### Crystals of three elements compared by longitudinal speed of sound, shear modulus, maximum zone-centre phonon frequency without LO shift and Debye temperature

We take 8 crystals of three elements and compare their longitudinal speed of sound, shear modulus, maximum zone-centre phonon frequency without LO shift and Debye temperature, calculated with PET-OMat-S using UPET 0.3.1.

```
crystal               longitudinal speed of sound (km/s)  shear modulus (GPa)  max. phonon at Γ, no LO shift (cm⁻¹)  elastic Debye temperature (K)
CoCuAg2 (Pmm2)                                     4.037                 31.5                                 203.0                            249
MnFePt6 (P4/mmm)                                   4.099                 77.7                                 199.6                            283
ScPd7As2 (I4/mmm)                                  4.537                 42.5                                 225.0                            280
CdCoF4 (Cmmm)                                      5.011                 27.0                                 460.7                            327
VCoSn (half-Heusler)                               5.060                 45.6                                 251.4                            320
Hf3WO8 (Amm2)                                      5.441                101.5                                 652.1                            459
LiFeN (P6_3mc)                                     5.494                 33.8                                 648.8                            440
NbV3O8 (P2/m)                                      8.166                 92.9                                 838.9                            664
```

- Looking at maximum zone-centre phonon frequency without LO shift, the range runs from 199.6 cm⁻¹ for MnFePt6 up to 838.9 cm⁻¹ for NbV3O8.
- As the longitudinal speed of sound goes up, the maximum zone-centre phonon frequency without LO shift mostly goes up with it.
- Take MnFePt6 and CoCuAg2: the longitudinal speed of sound is higher for MnFePt6 (4.099 km/s against 4.037 km/s), but the maximum zone-centre phonon frequency without LO shift is lower (199.6 cm⁻¹ against 203.0 cm⁻¹).